Table of Fermi velocity and density of states near the Fermi level: crystals that contain tin

The table below lists the Fermi velocity and density of states near the Fermi level of 8 crystals that contain tin, calculated at the rev-vdW-DF2 level with Quantum ESPRESSO 7.5. Unlike the other columns, the mean atomic mass is fixed by the formula and not calculated.

```
crystal,mean Fermi velocity (×10⁵ m/s),DOS within 0.2 eV of the Fermi level (states/eV per atom),mean atomic mass (u)
SnTeSe (P3m1),7.25,0.6,108
HgSnTeSe (R3m),7.34,0.4,131
SnPbSbCl (Amm2),6.79,0.3,121
SiSnC2 (Pmm2),6.47,0.3,43
ZnSnN2 (P-6m2),2.95,0.2,53
SnTe (NiAs type),6.05,0.2,123
SnS (NiAs type),5.51,0.2,75
CdSnTeSe (R3m),4.88,0.2,109
```

The highest Fermi velocity belongs to HgSnTeSe (7.34 ×10⁵ m/s) and the lowest to ZnSnN2 (2.95 ×10⁵ m/s). There is a general tendency for the Fermi velocity to be higher where the density of states near the Fermi level is higher. SnTeSe and HgSnTeSe are an exception: the density of states near the Fermi level of SnTeSe is higher (0.6 states/eV per atom against 0.4 states/eV per atom), but its Fermi velocity of 7.25 ×10⁵ m/s is lower than that of HgSnTeSe (7.34 ×10⁵ m/s).